### Films with (110) faces, electron affinity, minimum direct gap and ionisation energy

Data: electron affinity, minimum direct gap and ionisation energy of 20 films with (110) faces, each value calculated in VASP with rSCAN. The geometries come from an earlier relaxation with PBE.

\begin{tabular}{lrrrrr}
\hline
crystal & crystal structure & film & electron affinity (eV) & minimum direct gap (eV) & ionisation energy (eV) \\
\hline
MgTe(110) & zinc blende & 6.9 Å & 3.33 & 2.69 & 5.980 \\
CdS(110) & zinc blende & 10.5 Å & 4.40 & 1.91 & 6.308 \\
CsI(110) & CsCl type & 16.5 Å & 1.29 & 3.94 & 5.230 \\
PbSe(110) & rock salt & 13.2 Å & 3.73 & 1.20 & 4.917 \\
AgGaS2(110) & I-42d & 4.1 Å & 3.87 & 2.96 & 6.627 \\
InN(110) & zinc blende & 14.3 Å & 5.03 & 0.42 & 5.445 \\
Ba2Te3(110) & I4\_1md & 7.0 Å & 3.45 & 0.92 & 4.360 \\
AlSb(110) & zinc blende & 11.0 Å & 4.34 & 1.44 & 5.125 \\
GaSb(110) & zinc blende & 13.2 Å & 4.16 & 0.79 & 4.749 \\
Al5As3P2(110) & – & 10 Å, P at the surface & 4.60 & 1.54 & 5.726 \\
TiSnS4(110) & Imma & 10.2 Å & 5.53 & 1.06 & 6.585 \\
SiGe(110) & zinc blende & 21.8 Å, H-capped & 3.62 & 1.06 & 4.629 \\
C(110) & diamond & 16.4 Å, H-capped & 0.70 & 2.37 & 3.073 \\
Na2Se(110) & antifluorite & 19.4 Å & 2.51 & 2.47 & 4.873 \\
RbNaHI(110) & P4mm & 12.3 Å & 1.37 & 3.66 & 4.910 \\
BeSiN2(110) & I-42d & 5.8 Å & 3.14 & 3.51 & 6.565 \\
LiBO2(110) & I-42d & 8.9 Å & 0.66 & 6.52 & 6.923 \\
PbS(110) & rock salt & 12.7 Å & 3.40 & 1.45 & 4.825 \\
Al3PN2(110) & Cmc2\_1 & 15.1 Å & 3.15 & 3.06 & 5.965 \\
Na2BrF(110) & P4/mmm & 11.2 Å & 1.76 & 5.19 & 6.954 \\
\hline
\end{tabular}

The largest minimum direct gap belongs to LiBO2(110) (6.52 eV), the smallest minimum direct gap to InN(110) (0.42 eV). A larger electron affinity generally goes with a smaller minimum direct gap. CdS(110) and Ba2Te3(110) run against this tendency. CdS(110) has the larger electron affinity, 4.40 eV against 3.45 eV, but its minimum direct gap, 1.91 eV, is larger than the 0.92 eV of Ba2Te3(110). Averaged over the 3 crystals that contain sodium, the minimum direct gap is 3.77 eV. Averaged over the others, it is 2.17 eV.